Computed surface energy and mean nearest-neighbour distance in films that contain silicon

Calculations with Tersoff in LAMMPS 22 Jul 2025 give the surface energy and mean nearest-neighbour distance of the 10 films that contain silicon listed here.

```
crystal	crystal structure	film	surface energy (J/m²)	mean nearest-neighbour distance (Å)
Si7C(11-20)	P3m1	9.1 Å	0.77	2.1569
Si9C(100)	Imm2	7.3 Å	1.25	2.1244
Si5C(100)	Imm2	7.1 Å	1.25	2.0005
Si3C(100)	Fmm2	5.1 Å	1.64	1.8810
Si5C3(11-20)	P3m1	6.3 Å	1.75	1.8484
Si2C(010)	C2/m	9.7 Å	1.53	1.7506
SiC(11-20)	P3m1	7.7 Å	2.33	1.7229
SiO2(001)	P4_32_12	4.6 Å	1.38	1.6317
SiC2(11-20)	P-3m1	5.8 Å	0.93	1.5781
SiC7(11-20)	P3m1	6.6 Å	0.70	1.5758
```

The surface energy ranges from 0.70 J/m² for SiC7(11-20) to 2.33 J/m² for SiC(11-20). In this table, the surface energy and the mean nearest-neighbour distance show no clear relation to each other.